## Computed densities of states near the Fermi level for crystals of space group P3m1

We calculate densities of states near the Fermi level for 19 crystals of space group P3m1 with PW91, running SIESTA, and list the results below. Before these calculations, another method, PBE, relaxes the crystal structures. Mean atomic mass needs no calculation. The formula fixes it.

| crystal | DOS within 0.2 eV of the Fermi level (states/eV per atom) | mean atomic mass (u) |
|---|---|---|
| CaAlCdSi2 | 0.388 | 47.13 |
| HfMoN2 | 0.488 | 75.61 |
| FeCoNi | 1.179 | 57.82 |
| Si3Ge2SnC2 | 0.195 | 46.53 |
| GaCuO2 | 0.446 | 41.32 |
| InCuAgPd | 0.335 | 98.16 |
| SrAlCdSi2 | 0.404 | 56.64 |
| AlGaAsN | 0.144 | 46.41 |
| TiMoN2 | 0.537 | 42.96 |
| HfSi3Ge2C2 | 0.274 | 54.00 |
| InCuO2 | 0.442 | 52.59 |
| TaCrMoC3 | 0.454 | 60.82 |
| SiGe4C3 | 0.168 | 44.33 |
| Si2Ge3C3 | 0.197 | 38.76 |
| BaAlCdSi2 | 0.462 | 66.58 |
| Hf3Ge2SnC2 | 0.444 | 102.93 |
| Hf2TiCN2 | 0.303 | 74.15 |
| ZrHfTiN3 | 0.353 | 59.93 |
| Ge2SnPb3C2 | 0.224 | 113.70 |

Among these crystals, FeCoNi shows the highest density of states near the Fermi level (1.179 states/eV per atom), while AlGaAsN shows the lowest (0.144 states/eV per atom). We find no clear link between the mean atomic mass and the density of states near the Fermi level for these crystals.